For 17 point defects in crystals that contain oxygen, we calculated the maximum atomic spin moment and maximum gap near the Fermi level. The calculations used r2SCAN+D3(BJ)-ATM and were carried out in the unnamed code. The crystal structures were relaxed beforehand with r2SCAN.

| crystal | crystal structure | defect | max. spin moment of an atom (μB) | max. gap near the Fermi level (eV) |
|---|---|---|---|---|
| KPd2O3 | R-3m | Sr-doped, cell of 48 atoms | 0.19 | 0.231 |
| Ca2Nb2O7 | Fd-3m | Mo-doped, cell of 44 atoms | 0.58 | 0.784 |
| Mg2ZnO3 | P-3m1 | Cu-doped, cell of 36 atoms | 0.68 | 1.011 |
| BaSc2Se4O12 | P-1 | Sc interstitial, cell of 39 atoms | 0.17 | 1.132 |
| GeSnO4 | P2/c | Sn vacancy, cell of 23 atoms | 0.70 | 1.169 |
| Ba2CaMoO6 | I4/m | Mo interstitial, cell of 31 atoms | 0.94 | 1.169 |
| InGaZnO4 | R3m | Na-doped, cell of 49 atoms | 0.18 | 2.007 |
| YAlO3 | R32 | Y interstitial, cell of 41 atoms | 0.13 | 2.707 |
| LuVO4 | I4_1/a | Ti-doped, cell of 24 atoms | 0.16 | 2.723 |
| Sc2AlGaO6 | Cm | Cl-doped, cell of 40 atoms | 0.20 | 2.765 |
| Y3TaO7 | Cmcm | Hf-doped, cell of 44 atoms | 0.36 | 2.933 |
| Na4SeSO8 | F222 | Cl-doped, cell of 28 atoms | 0.22 | 3.050 |
| ThO2 | Pnma | Th vacancy, cell of 23 atoms | 0.87 | 3.194 |
| Sr2ZrTiO6 | I4/m | Zr-on-Sr antisite, cell of 40 atoms | 0.52 | 3.203 |
| CaTiGeO5 | C2/c | In-doped, cell of 32 atoms | 0.28 | 3.327 |
| Ac2BrClO2 | P4mm | S-doped, cell of 24 atoms | 0.70 | 3.484 |
| MgSnO3 | R-3 | 25% Al | 0.17 | 3.753 |

There is no clear link between the maximum atomic spin moment and the maximum gap near the Fermi level in these crystals. The maximum gap near the Fermi level is largest for MgSnO3 with 25% Al (3.753 eV) and smallest for Sr-doped KPd2O3 (0.231 eV).